For 7 crystals that contain chlorine, the minimum direct gap and effective electron mass were calculated with WC in GPAW 26.7.0. The results are listed in the table below. Structural relaxation preceded the calculations and was done with PBEsol. The mean atomic masses are determined by the formulas, not by the calculations.

| crystal | mean atomic mass (u) | minimum direct gap (eV) | electron mass (mₑ) |
|---|---|---|---|
| Ag6HgCl8 (Fm-3m) | 75 | 0.8 | 0.28 |
| LiCuBrCl (P3m1) | 46 | 1.0 | 0.29 |
| ZnSnPbCl6 (P312) | 67 | 1.6 | 0.33 |
| CdSnPbCl6 (P312) | 72 | 1.7 | 0.37 |
| K2BrCl (C2/m) | 48 | 4.6 | 0.40 |
| CaSnPbCl6 (P312) | 64 | 2.9 | 0.79 |
| Cs2PtCl6 (Fm-3m) | 75 | 2.0 | 0.86 |

There is a general tendency for the minimum direct gap to be larger where the effective electron mass is larger. Compare Cs2PtCl6 (effective electron mass 0.86 mₑ, minimum direct gap 2.0 eV) with K2BrCl (effective electron mass 0.40 mₑ, minimum direct gap 4.6 eV). The effective electron mass is larger for Cs2PtCl6, but the minimum direct gap is smaller, contrary to the tendency. Of the crystals listed, Cs2PtCl6 has the largest effective electron mass, 0.86 mₑ, and Ag6HgCl8 has the smallest, 0.28 mₑ.

These calculations say nothing about whether each crystal can be made. Some of the crystals exist only on paper.